## Mean nearest-neighbour distance and surface energy for films with (110) faces

The following table gives mean nearest-neighbour distance and surface energy for 13 films with (110) faces. These are calculated values, obtained with UPET 0.3.1 at the PET-OMAD-S level.

| crystal | crystal structure | film | mean nearest-neighbour distance (Å) | surface energy (J/m²) |
|---|---|---|---|---|
| ZnRu2Si(110) | P4/mmm | 8.2 Å | 2.48 | 1.992 |
| ZnS(110) | zinc blende | 7.7 Å | 2.27 | 0.501 |
| CuAu3(110) | P4/mmm | 6.1 Å | 2.68 | 1.326 |
| Mg2ZnPd(110) | P4/mmm | 9.1 Å | 2.71 | 1.008 |
| In(110) | fcc | 10.1 Å | 3.18 | 0.470 |
| Cs2SiF6(110) | Fm-3m | 12.5 Å | 2.01 | 0.142 |
| TiTaC(110) | Imma | 6.5 Å | 2.09 | 2.331 |
| Al2Cu(110) | antifluorite | 4.1 Å | 2.45 | 1.380 |
| AgCl(110) | rock salt | 15.4 Å | 2.65 | 0.378 |
| LaNiSi(110) | I4_1md | 5.9 Å | 2.46 | 0.992 |
| InN(110) | rock salt | 11.7 Å | 2.27 | 1.670 |
| ScZrGa2(110) | Pmmm | 9.6 Å | 2.82 | 1.383 |
| PbSe(110) | rock salt | 8.6 Å | 2.86 | 0.335 |

The surface energy shows no clear dependence on the mean nearest-neighbour distance in these results. The surface energy ranges from 0.142 J/m² for Cs2SiF6(110) to 2.331 J/m² for TiTaC(110). CuAu3(110) and AgCl(110) are almost level on mean nearest-neighbour distance, at 2.68 Å and 2.65 Å, yet the surface energy is 1.326 J/m² for the one and 0.378 J/m² for the other.